Computed distance to the site's neighbours and change in volume per atom of point defects in crystals that contain lead

Using SevenNet 0.13.0 and SevenNet-0, the distance to the site's neighbours and change in volume per atom were calculated for 14 point defects in crystals that contain lead. The results are tabulated below.

```
crystal,crystal structure,defect,mean distance to neighbours (Å),change in volume (%)
Pb6Se5S,P2/m,16.7% In,2.97,-2.64
PbSe2,I4/mcm,6.25% V,2.71,-2.15
EuPb3Te4,Pm-3m,25% Sb,3.28,-1.77
PbClF,P4/nmm,"25% In, −1.5% biaxial strain in the (001) plane",2.33,-1.65
PbS,rock salt,"W-doped, cell of 32 atoms",2.51,-1.58
LiPb2BiO6,R3,"Hf-doped, cell of 30 atoms",2.10,-0.89
BaZr2PbO6,Pmm2,"Lu-doped, cell of 40 atoms",2.85,-0.81
PbTe,rock salt,"In-doped, cell of 32 atoms",3.24,-0.70
SrTi2PbO6,Pmm2,8.33% N,1.92,0.05
Mg3PbTe2Se2,R3m,"Ga-doped, cell of 32 atoms",2.89,0.05
CdPbSeS,R3m,"Zn-doped, cell of 28 atoms",2.88,0.09
CdPb2SeS2,P3m1,"In-doped, cell of 24 atoms",2.81,0.43
NbPbS2,P6_3/mmc,"Te-doped, cell of 32 atoms",2.75,1.58
GePb,zinc blende,"Sb-doped, cell of 32 atoms",2.99,1.61
```

Comparing the distance to the site's neighbours with the change in volume per atom across the table reveals no consistent pattern. Of all entries, EuPb3Te4 with 25% Sb shows the largest distance to the site's neighbours (3.28 Å). At the other end stands SrTi2PbO6 with 8.33% N, with 1.92 Å.